For 9 crystals of two elements we compute the density of states near the Fermi level and Fermi velocity with AM05, using Elk 10.4.9, and collect the results in the table below. We take the crystal structures from relaxations carried out beforehand with PBEsol.

```
crystal,structure,DOS within 0.2 eV of the Fermi level (states/eV per atom),mean Fermi velocity (×10⁵ m/s)
CuO,rock salt,0.7,4.715
YAu2,I4/mmm,0.4,6.629
NiPt,P4/mmm,2.0,2.798
Si2Sn,I4/mmm,0.5,12.552
YZn,CsCl type,1.1,2.935
InPt3,Cu3Au type,0.7,3.893
HfIn,CsCl type,1.2,3.799
HfN,rock salt,0.3,11.094
AuPt3,Cu3Au type,1.1,4.028
```

Among these crystals, NiPt has the highest density of states near the Fermi level, 2.0 states/eV per atom, and HfN the lowest, 0.3 states/eV per atom. Crystals with a higher density of states near the Fermi level mostly have a lower Fermi velocity. One exception concerns Si2Sn and YAu2: Si2Sn has the higher density of states near the Fermi level, 0.5 states/eV per atom compared with 0.4 states/eV per atom, but its Fermi velocity, 12.552 ×10⁵ m/s, is higher than the 6.629 ×10⁵ m/s of YAu2. If we separate the 3 crystals that contain platinum from the rest, their mean density of states near the Fermi level is 1.3 states/eV per atom, against 0.7 states/eV per atom for the remainder.